Calculated with PBEsol in the unnamed plane-wave code: maximum gap near the Fermi level and change in volume per atom for 18 point defects in crystals that contain hafnium.

| crystal | crystal structure | defect | max. gap near the Fermi level (eV) | change in volume (%) |
|---|---|---|---|---|
| HfPbO3 | Pbam | Al-doped, cell of 40 atoms | 2.7 | -2.2 |
| HfSiO4 | I4_1/amd | Re-doped, cell of 48 atoms | 2.3 | -0.5 |
| HfTiN2F2 | Pm | H-doped, cell of 24 atoms | 2.0 | -0.4 |
| ZrHf2N4 | R3m | 6.25% O | 0.7 | -0.2 |
| HfSiC2 | P3m1 | Al-doped, cell of 72 atoms | 1.0 | 0.3 |
| Ba2ZrHfO6 | P4/mmm | 4.17% F | 3.4 | 0.4 |
| HfSn3O8 | C222 | Sb-doped, cell of 48 atoms | 2.1 | 0.7 |
| Hf2SiSnO8 | I-4m2 | Ge-doped, cell of 48 atoms | 3.3 | 0.8 |
| Zr2HfTiO8 | P2 | S-doped, cell of 48 atoms | 2.4 | 0.8 |
| HfTi3O8 | Cm | 12.5% N | 0.8 | 1.5 |
| Hf3N4 | I-43d | 16.7% Pd | 0.3 | 1.6 |
| HfTiO4 | F-43m | Er-doped, cell of 24 atoms | 3.5 | 2.2 |
| HfO2 | Pca2_1 | 12.5% Y | 4.3 | 2.6 |
| Sr2Hf3O8 | C2/m | S-doped, cell of 26 atoms | 3.7 | 2.7 |
| BaHfN2 | P4/nmm | P-doped, cell of 32 atoms | 0.9 | 3.3 |
| ThHfSi2O8 | I-4m2 | P-doped, cell of 36 atoms | 1.8 | 3.3 |
| ZrHfO4 | P-4m2 | 25% Bi | 3.2 | 3.3 |
| Sr6HfO8 | Fm-3m | 6.25% Br | 3.3 | 5.0 |

Change in volume per atom and maximum gap near the Fermi level are not clearly related here. Maximum gap near the Fermi level averages 2.8 eV over the 13 crystals that contain oxygen and 1.0 eV over the remaining ones. Of all entries, HfO2 with 12.5% Y has the largest maximum gap near the Fermi level, 4.3 eV, and Hf3N4 with 16.7% Pd the smallest maximum gap near the Fermi level, 0.3 eV.